14 crystals that contain oxygen, each with its volume per atom and band gap. The numbers come from my RPBE calculations in SIESTA.

| crystal | structure | volume per atom (Å³) | band gap (eV) |
|---|---|---|---|
| TiO2 | Fd-3m | 25.0 | 3.187 |
| TiSiO4 | F-43m | 21.3 | 3.927 |
| ZrSiO4 | P321 | 21.2 | 4.809 |
| Sr2Ti2Sb2OF2 | I4/mmm | 20.9 | 0.000 |
| RbAlO2 | Fd-3m | 17.2 | 3.450 |
| La2O3 | P-3m1 | 17.1 | 3.889 |
| Ba2SrSn3O9 | P-3m1 | 15.1 | 0.000 |
| GeO2 | P3_221 | 14.9 | 2.830 |
| SiO2 | P4_12_12 | 14.2 | 5.648 |
| TaVO5 | Pmn2_1 | 13.6 | 1.714 |
| SiO2 | P3_221 | 13.1 | 5.738 |
| SiO2 | P3_121 | 13.1 | 5.738 |
| ZnP2O6 | C2/c | 12.4 | 4.677 |
| TaNbO4 | P2_1/c | 12.2 | 0.000 |

- Of all entries, TiO2 has the largest volume per atom (25.0 Å³) and TaNbO4 the smallest (12.2 Å³).
- In this table the band gap does not follow the volume per atom in any clear way.
- Compare Ba2SrSn3O9 and GeO2: volume per atom 15.1 Å³ and 14.9 Å³, nearly equal. Band gap 0.000 eV and 2.830 eV, clearly apart.
- Crystals that contain titanium (3 of them) show a mean volume per atom of 22.4 Å³. The others show 14.9 Å³.

RPBE tends to give band gaps below the measured values.